The table gives the ionisation energy, surface energy, electron affinity and band gap calculated for 12 films that contain calcium. The calculations were performed with the unnamed plane-wave code at the r2SCAN level.

```
crystal          crystal structure    film  ionisation energy (eV)  surface energy (J/m²)  electron affinity (eV)  band gap (eV)
CaO2(010)                     C2/c   8.9 Å                   3.639                    1.5                     1.1          2.587
CaF2(010)                     Pnma   3.6 Å                   9.694                    0.4                     1.2          8.521
SrCa4O5(010)                  C2/m   5.1 Å                   3.302                    1.7                     1.5          1.842
Ca2BrCl3(11-20)              P-6m2   4.7 Å                   7.020                    0.1                     1.6          5.388
CaBr2(001)                  rutile  11.0 Å                   6.628                    0.4                     1.7          4.937
CaMoO4(101)                 I4_1/a   9.5 Å                   6.385                    0.7                     2.3          4.102
CaMgGe(110)           half-Heusler   9.6 Å                   3.674                    0.8                     2.7          0.987
Ca2Ge3O8(110)                 C2/m  10.3 Å                   6.857                    1.0                     3.1          3.730
SrCaTi2O6(100)               I-42m  10.9 Å                   6.517                    1.1                     3.5          3.014
CaMg2Sb2(10-11)              P-3m1  14.2 Å                   5.146                    0.8                     3.9          1.212
CaC2(001)                   I4/mmm  12.7 Å                   6.311                    0.7                     4.3          2.001
CaCu2O3(100)                  Pmmn   4.1 Å                   4.803                    0.9                     4.4          0.360
```

Among the crystals considered, SrCa4O5(010) has the highest surface energy, at 1.7 J/m², while the lowest surface energy, 0.1 J/m², is obtained for Ca2BrCl3(11-20). Crystals with a higher surface energy tend to have a lower ionisation energy. A deviation is observed for Ca2Ge3O8(110) compared with CaC2(001). Its surface energy is higher (1.0 J/m² against 0.7 J/m²), but its ionisation energy (6.857 eV) is higher than that of CaC2(001) (6.311 eV). The mean surface energy amounts to 1.1 J/m² for the 6 crystals that contain oxygen and to 0.5 J/m² for the others.